# Crystals of four elements: band gaps

Calculations with mBJ, performed in VASP, provide the band gaps of 14 crystals of four elements, which are shown in the table. The atomic positions and cell shapes were optimized in advance with another method, HSE06. While the other quantities were calculated, the mean atomic mass is obtained simply from the formula.

```
crystal      structure  band gap (eV)  mean atomic mass (u)
Li8GeSnO8         Amm2            5.3                  20.8
MgZnC2N4    I2_12_12_1            5.5                  21.2
Li8ZrSnO8         Amm2            5.2                  21.9
Mg2TiGeO6         C2/m            3.3                  26.5
MgVSbO6             Cm            2.5                  32.6
Mg2ScCuS4        I-42m            2.1                  35.7
MgBeGe2P4          I-4            2.0                  37.8
Sr2NbAlO6       P4/mmm            1.4                  39.1
MgTaVO6             Cm            3.0                  39.1
BaTi2PbO6         Pmm2            2.8                  53.6
Zn2GaAgS4         Ama2            1.6                  54.6
GaInCu2S4        I-42m            0.9                  55.0
MgAg2SnSe4       I-42m            1.0                  84.3
NbAg3Te3Se        Ima2            1.3                 109.8
```

Of all the entries, GaInCu2S4 shows the smallest band gap and MgZnC2N4 the largest, with values of 0.9 eV and 5.5 eV respectively. In general, the mean atomic mass is lower where the band gap is larger, with some exceptions. Not every pair follows this rule. With 2.8 eV against 2.0 eV, BaTi2PbO6 has a larger band gap than MgBeGe2P4, but its mean atomic mass is higher: 53.6 u compared with 37.8 u. Grouping the table shows a difference in band gap: a mean of 1.3 eV for the 3 crystals that contain silver, and 3.1 eV for the rest.